# Table of mean nearest-neighbour distance and formation energy: crystals of three elements

Calculated with PET-OMat-S in UPET, the mean nearest-neighbour distance and formation energy of 18 crystals of three elements are collected in the table below. The mean atomic mass column is derived from each formula rather than computed.

| crystal | structure | mean atomic mass (u) | mean nearest-neighbour distance (Å) | formation energy (eV/atom) |
|---|---|---|---|---|
| Si5SnC2 | P-42m | 35 | 2.112 | 0.385 |
| Al3Ga5C6 | Pm | 36 | 2.001 | 0.279 |
| Co6NiAg | P-6m2 | 65 | 2.483 | 0.176 |
| ScIn7N8 | C2/m | 60 | 2.332 | -0.010 |
| Mn2PI | P-6m2 | 67 | 2.578 | -0.066 |
| Na2InTl | F-43m | 91 | 3.283 | -0.126 |
| Ga3PN2 | P3m1 | 45 | 2.050 | -0.274 |
| ScInCu | P6_3/mmc | 74 | 2.775 | -0.335 |
| NbAlCo2 | P4/mmm | 59 | 2.525 | -0.349 |
| Al3SbP2 | P3m1 | 44 | 2.429 | -0.394 |
| GaPt9Sn2 | P-3m1 | 172 | 2.811 | -0.399 |
| Co4NiSi10 | Immm | 38 | 2.309 | -0.444 |
| CaTaTe3 | P6_3/mmc | 121 | 2.972 | -0.539 |
| ZnCd3Se4 | P3m1 | 90 | 2.611 | -0.627 |
| Cd2SeS | P-4m2 | 84 | 2.609 | -0.631 |
| Ba3BiP | P-6m2 | 130 | 3.227 | -0.772 |
| TaNbP2 | P1 | 84 | 2.538 | -0.954 |
| Mg5Se2S3 | R3m | 38 | 2.490 | -1.346 |

Na2InTl has the largest mean nearest-neighbour distance, 3.283 Å, while Al3Ga5C6 has the smallest, 2.001 Å. In most pairs, the crystal with the higher mean atomic mass also has the larger mean nearest-neighbour distance. ScIn7N8 and Mg5Se2S3 run against this tendency: ScIn7N8 has the higher mean atomic mass (60 u against 38 u), yet its mean nearest-neighbour distance is smaller, 2.332 Å against 2.490 Å. Na2InTl and ZnCd3Se4 match closely in mean atomic mass (91 u, 90 u) yet not in mean nearest-neighbour distance (3.283 Å, 2.611 Å).